### Band gaps in a set of crystals of space group I4/mmm that contain chlorine

Using Quantum ESPRESSO 7.5 with PBEsol, we calculated the band gaps for 10 crystals of space group I4/mmm that contain chlorine. The table shows what came out. The column with the mean atomic mass needs no calculation, since the formula fixes it.

\begin{tabular}{lrr}
\hline
crystal & mean atomic mass (u) & band gap (eV) \\
\hline
Ca3Cu2Cl2O4 & 34.7 & 0.000 \\
Sr3Co2Cl2O5 & 44.3 & 0.000 \\
K4Na2MnCl8 & 36.1 & 2.469 \\
K2HgCl2F2 & 55.4 & 1.702 \\
Cs2AgAuCl6 & 78.3 & 0.442 \\
Cu3BrCl2 & 56.9 & 0.271 \\
Sr2Cu3Cl2O4 & 45.5 & 0.000 \\
RbK2Cl3 & 45.0 & 4.999 \\
K2ZnCl2F2 & 36.1 & 3.894 \\
K2CdCl2F2 & 42.8 & 3.436 \\
\hline
\end{tabular}

Replacing one element by heavier members of its group, K2ZnCl2F2 3.894 eV, K2CdCl2F2 3.436 eV, K2HgCl2F2 1.702 eV, lowers the band gap each time. Knowing the mean atomic mass of a crystal here tells us little about its band gap.

Compare Sr2Cu3Cl2O4 and RbK2Cl3. Their mean atomic masses are close, at 45.5 u and 45.0 u, while the band gap is 0.000 eV for Sr2Cu3Cl2O4 and 4.999 eV for RbK2Cl3. The mean band gap is 3.300 eV for the 5 crystals that contain potassium and 0.143 eV for those that do not.